For 11 crystals of space group Cmmm we calculated the density, Young's modulus and longitudinal speed of sound with PBE, using VASP 6.6.1. The results are collected in the table below.

| crystal | density (g/cm³) | Young's modulus (GPa) | longitudinal speed of sound (km/s) |
|---|---|---|---|
| ScTaN2O | 5.405 | 104 | 6.08 |
| AgMo3 | 10.111 | 120 | 5.00 |
| TaInS2O2 | 6.369 | 123 | 5.15 |
| SnTeO4 | 6.243 | 171 | 6.22 |
| NbAl | 5.919 | 181 | 6.36 |
| NbW | 13.568 | 214 | 5.01 |
| SiTeO4 | 5.409 | 225 | 7.51 |
| TiMo3 | 8.775 | 232 | 6.14 |
| VAlO4 | 4.115 | 289 | 9.28 |
| Sc5InN6 | 4.968 | 332 | 8.68 |
| HfTaNb2C4 | 10.677 | 499 | 7.28 |

The highest density in the table is that of NbW (13.568 g/cm³), and the lowest is that of VAlO4 (4.115 g/cm³). Broadly speaking, the longitudinal speed of sound and the density move in opposite directions: where the former is higher, the latter is usually lower.

The comparison of HfTaNb2C4 with ScTaN2O runs counter to this trend. Although HfTaNb2C4 has the higher longitudinal speed of sound of the two (7.28 km/s against 6.08 km/s), its density is higher (10.677 g/cm³ against 5.405 g/cm³). Separating the table into the 3 crystals that contain niobium and the others gives mean densities of 10.055 g/cm³ and 6.424 g/cm³ respectively.

The densities reported here are likely to be slightly low, since PBE usually gives volumes slightly larger than measured. Not all of the crystals listed need be obtainable in practice. Calculations such as these do not address that question, and some of the structures exist only on paper.